# Data: effective electron mass, effective hole mass and minimum direct gap of crystals that contain germanium

Below are effective electron mass, effective hole mass and minimum direct gap for 13 crystals that contain germanium. The values were computed with PBE, using Quantum ESPRESSO. Geometry relaxation was done separately, with PBEsol. Unlike the other values, the mean atomic mass is not computed. It is derived from the formula.

| crystal | electron mass (mₑ) | hole mass (mₑ) | minimum direct gap (eV) | mean atomic mass (u) |
|---|---|---|---|---|
| Si2Ge (P-3m1) | 0.28 | 0.18 | 1.2 | 42.93 |
| Si2GeSnO8 (Cmm2) | 0.31 | 1.43 | 2.5 | 31.29 |
| ZrGeO4 (Cmmm) | 0.38 | 1.73 | 1.5 | 37.98 |
| HfSiGe2O8 (Cmmm) | 0.34 | 1.74 | 2.4 | 39.99 |
| HfGeO4 (I-4m2) | 0.52 | 3.76 | 3.5 | 52.52 |
| Ge3Pb5O8 (Imm2) | 0.35 | 2.03 | 1.1 | 86.37 |
| ZrHfGeSnO8 (Pm) | 0.39 | 1.79 | 2.1 | 49.09 |
| Hf3Ge3N8 (C2) | 0.63 | 0.90 | 1.8 | 61.82 |
| ZrSi2GeO8 (Cmm2) | 0.50 | 1.77 | 2.5 | 29.00 |
| ZrGeO4 (P-42_1m) | 0.77 | 2.00 | 2.6 | 37.98 |
| SiGe3Sn2N8 (Cm) | 0.18 | 0.86 | 1.2 | 42.53 |
| Si2GeSnO8 (Immm) | 0.31 | 1.37 | 2.5 | 31.29 |
| Si4GeSn (Imm2) | 0.29 | 0.16 | 0.3 | 50.61 |

The largest effective electron mass belongs to ZrGeO4 (P-42_1m), at 0.77 mₑ. The smallest belongs to SiGe3Sn2N8, at 0.18 mₑ. As a tendency, effective electron mass is larger in crystals whose effective hole mass is larger. Compare Ge3Pb5O8 and Hf3Ge3N8: effective hole mass 2.03 mₑ against 0.90 mₑ, effective electron mass 0.35 mₑ against 0.63 mₑ. Here the larger effective hole mass comes with an effective electron mass that is smaller. Of the crystals listed, 7 contain silicon. Their mean effective electron mass is 0.32 mₑ, against 0.51 mₑ for the others.